## Crystals of four elements: maximum atomic spin moments

The table lists 13 crystals of four elements together with their maximum atomic spin moments, calculated with r2SCAN in VASP 6.6.1. The crystal structures had previously been relaxed with PBE+U. The mean atomic mass is determined by the formula alone and requires no calculation.

```
crystal       structure  mean atomic mass (u)  max. spin moment of an atom (μB)
Cs2HfMn3F12        R-3m                 46.51                               4.6
NaMgFeF6          P-31c                 24.13                               4.3
FeTeO3F          P2_1/c                 41.74                               4.2
CaMn2B2O7           R32                 23.63                               3.8
CaMn3Ni4O12        Im-3                 31.58                               3.8
MgV4FeO8          I-4m2                 29.42                               3.7
Rb3MnGe2O7         C2/c                 43.74                               3.6
BaYCo4O7         Cmc2_1                 44.15                               2.8
BaCrNiO4           Pmmn                 44.57                               2.6
Cr3CuAgO7          Fmmm                 36.62                               2.5
CsYCrO4            Pbcm                 48.26                               2.0
BaAl2Ni2O7          P-1                 35.06                               1.9
Na6Li2Ni5O10         Cm                 26.32                               0.5
```

A relation between the maximum atomic spin moment and the mean atomic mass is not apparent from these data. The 3 crystals that contain fluorine have a mean maximum atomic spin moment of 4.4 μB. For the remaining crystals the mean is 2.7 μB.